Films that contain bismuth: electron affinity, ionisation energy and band gap

Here are calculated electron affinity, ionisation energy and band gap for 13 films that contain bismuth. The calculations were done with HSEsol in VASP. I used structures that had already been relaxed with PBE.

| crystal | crystal structure | film | electron affinity (eV) | ionisation energy (eV) | band gap (eV) |
|---|---|---|---|---|---|
| BiSb(010) | P2_1/m | 6.7 Å | 4.358 | 4.810 | 0.452 |
| YSc3In3Bi2N9(010) | – | 7 Å, Bi at the surface | 2.913 | 4.159 | 1.246 |
| BiSeI(010) | Pnma | 4.2 Å | 3.860 | 6.615 | 2.755 |
| Lu2Sc2BiSb2As(11-20) | – | 9 Å, As at the surface | 3.835 | 4.381 | 0.546 |
| BiSb3Te3Se3(010) | Cm | 8.3 Å | 3.976 | 5.399 | 1.424 |
| Cd2Si2BiAs3(11-20) | – | 8 Å, Bi at the surface | 4.128 | 4.813 | 0.684 |
| CuBiSeO(100) | P4/nmm | 7.9 Å | 3.742 | 4.933 | 1.191 |
| Ga4BiSbP2(11-20) | – | 8 Å, Bi at the surface | 3.525 | 5.030 | 1.506 |
| Lu2Sc2BiSb2P(11-20) | – | 9 Å, P at the surface | 3.783 | 4.424 | 0.642 |
| Bi2SeO2(101) | I4/mmm | 3.7 Å | 3.365 | 5.721 | 2.356 |
| CuBiSCl2(100) | Cmcm | 8.0 Å | 4.390 | 6.361 | 1.971 |
| AgBiS(010) | Pnma | 6.6 Å | 4.227 | 5.300 | 1.073 |
| Li2ScBiS4(010) | C2/m | 9.5 Å | 3.829 | 5.641 | 1.812 |

Of all entries, BiSeI(010) has the highest ionisation energy, at 6.615 eV, and YSc3In3Bi2N9(010) has the lowest, at 4.159 eV. Sorting by band gap puts the crystals roughly, but not exactly, in order of rising ionisation energy.

YSc3In3Bi2N9(010) does not fit the trend. Compared with BiSb(010), its band gap is larger (1.246 eV against 0.452 eV), while its ionisation energy is lower (4.159 eV against 4.810 eV). Mean ionisation energy: 4.651 eV for the 4 crystals that contain scandium, 5.442 eV for all others.